The table below lists the band gap and Poisson's ratio of 9 crystals of two elements, calculated with PBE+D3(BJ) in Quantum ESPRESSO.

| crystal | structure | band gap (eV) | Poisson's ratio |
|---|---|---|---|
| BaCl2 | Pnma | 5.06 | 0.3276 |
| InTe | P6_3/mmc | 0.22 | 0.2653 |
| LuS | rock salt | 0.00 | 0.3069 |
| InN | zinc blende | 0.00 | 0.3244 |
| LiAg | CsCl type | 0.00 | 0.3400 |
| SiC | Cmmm | 0.00 | 0.2958 |
| CdO | P4_2/mnm | 0.00 | 0.4309 |
| MgCl2 | P-4m2 | 5.00 | 0.3026 |
| InN | wurtzite | 0.00 | 0.3217 |

The Poisson's ratio ranges from 0.2653 for InTe to 0.4309 for CdO. In this table there is no clear relation between the band gap and the Poisson's ratio.